Each of the 12 crystals of two elements below appears with its mean nearest-neighbour distance and band gap, computed with revPBE+D3 in SIESTA 5.4.2.

```
crystal  structure  mean nearest-neighbour distance (Å)  band gap (eV)
BN        wurtzite                                1.564          5.398
CaCl2     fluorite                                2.925          5.290
Si3N4       P6_3/m                                1.743          4.151
La2O3        P-3m1                                2.442          3.915
LaBr3       P6_3/m                                3.141          3.086
LiO       P6_3/mmc                                1.798          2.097
Ga2O3         C2/m                                1.893          2.005
HgF2      fluorite                                2.407          1.412
GeO2          Pbcn                                1.908          1.173
Cu2O         Pn-3m                                1.864          0.437
SnO2        rutile                                2.104          0.275
Sb2S3         R-3m                                2.747          0.253
```

In this set of crystals, the mean nearest-neighbour distance does not follow the band gap in any clear way. At 3.141 Å, the mean nearest-neighbour distance of LaBr3 is the largest in the table, while BN has the smallest, 1.564 Å.